This covers 12 films that contain potassium. The mean nearest-neighbour distance and surface energy in the table were all obtained from PET-MAD-S 1.6 calculations in UPET 0.3.1.

| crystal | crystal structure | film | mean nearest-neighbour distance (Å) | surface energy (J/m²) |
|---|---|---|---|---|
| KSbS2(001) | C2/c | 8.9 Å | 2.61 | 0.168 |
| KTl2Bi(110) | Heusler | 11.5 Å | 3.38 | 0.216 |
| Rb2K3Cl5(010) | C2/m | 8.0 Å | 3.24 | 0.236 |
| K2PdAs2(100) | Cmcm | 6.6 Å | 2.75 | 0.239 |
| K4PdPt(11-20) | R-3m | 8.0 Å | 3.20 | 0.269 |
| K4BeAsP(11-20) | R3m | 5.7 Å | 2.62 | 0.272 |
| KHg2(110) | Imma | 10.8 Å | 3.21 | 0.316 |
| KNi2Se2(100) | I4/mmm | 7.8 Å | 2.53 | 0.321 |
| K3Sb(110) | Fm-3m | 8.9 Å | 3.49 | 0.324 |
| K2S3(100) | Cmc2_1 | 3.7 Å | 2.45 | 0.332 |
| K2Au3(100) | Immm | 4.8 Å | 3.01 | 0.423 |
| KInS2(11-20) | R-3m | 5.8 Å | 2.66 | 0.470 |

The highest surface energy here belongs to KInS2(11-20), at 0.470 J/m². The lowest surface energy belongs to KSbS2(001), at 0.168 J/m². The surface energy and the mean nearest-neighbour distance don't appear to be related in any obvious way here. KHg2(110) and KNi2Se2(100) have nearly the same surface energy (0.316 J/m² and 0.321 J/m²), but clearly different values of mean nearest-neighbour distance: 3.21 Å and 2.53 Å.